Table of distance to the site's neighbours, change in volume per atom and density of states near the Fermi level for point defects in crystals that contain tellurium

The table below lists distance to the site's neighbours, change in volume per atom and density of states near the Fermi level for 6 point defects in crystals that contain tellurium, calculated with rVV10 in the unnamed plane-wave code.

```
crystal    crystal structure                                                               defect  mean distance to neighbours (Å)  change in volume (%)  DOS within 0.4 eV of the Fermi level (states/eV per atom)
Mo4Te5Se3                 Pm                                           Ta-doped, cell of 24 atoms                             2.84                 0.333                                                        0.4
ReMo3Te8                Pmm2                                                             6.25% Sb                             2.80                -1.007                                                        0.5
VReMo2Te8               Pmm2                                                             12.5% Br                             2.69                -1.010                                                        0.5
Ti2Te2C               I4/mmm                                           As-doped, cell of 25 atoms                             2.62                -1.074                                                        0.7
HgSnTeSe                  Pm  Ga-doped, −1.6% biaxial strain in the (100) plane, cell of 32 atoms                             2.99                -0.780                                                        0.4
ZrMo3Te8                  Pm                                           Br-doped, cell of 24 atoms                             2.88                 0.560                                                        0.6
```

The table shows a tendency for distance to the site's neighbours to be larger where change in volume per atom is larger. Ta-doped Mo4Te5Se3 and Ga-doped HgSnTeSe run against this tendency. Ta-doped Mo4Te5Se3 has the larger change in volume per atom, 0.333 % against -0.780 %, yet its distance to the site's neighbours is smaller: 2.84 Å against 2.99 Å. At the top of the distance to the site's neighbours range is Ga-doped HgSnTeSe with 2.99 Å. At the bottom is As-doped Ti2Te2C with 2.62 Å.